Calculated mean nearest-neighbour distance, formation energy and density of states near the Fermi level of crystals of three elements

For each of 11 crystals of three elements, the file records the mean nearest-neighbour distance, formation energy and density of states near the Fermi level as calculated with r2SCAN using the unnamed code.

| crystal | structure | mean nearest-neighbour distance (Å) | formation energy (eV/atom) | DOS within 0.2 eV of the Fermi level (states/eV per atom) |
|---|---|---|---|---|
| W6Si2Ge | P-62m | 2.57 | 0.12 | 0.5 |
| NbMoSi | P3m1 | 2.50 | 0.09 | 0.6 |
| AgIr2W | P4/mmm | 2.71 | 0.01 | 0.7 |
| Cu2AgPt | I-4m2 | 2.67 | -0.01 | 0.3 |
| Pd3Rh5Mo | Imm2 | 2.67 | -0.07 | 1.0 |
| Ni2SiGe | P2_1 | 2.36 | -0.20 | 0.3 |
| Ni5GeAs | P4/mmm | 2.38 | -0.24 | 0.6 |
| TaAl6W | P4/mmm | 2.70 | -0.25 | 0.4 |
| LaPd2Ge3 | P6/mmm | 2.76 | -0.58 | 0.4 |
| TiRuGe | P-62m | 2.53 | -0.68 | 0.6 |
| ScTi2N | P6_3/mmc | 2.34 | -0.97 | 1.0 |

Sorting by formation energy does not bring the values of mean nearest-neighbour distance into any recognisable order. Of the crystals in the table, 3 contain silicon. Their mean formation energy is 0.00 eV/atom, whereas the others average -0.35 eV/atom.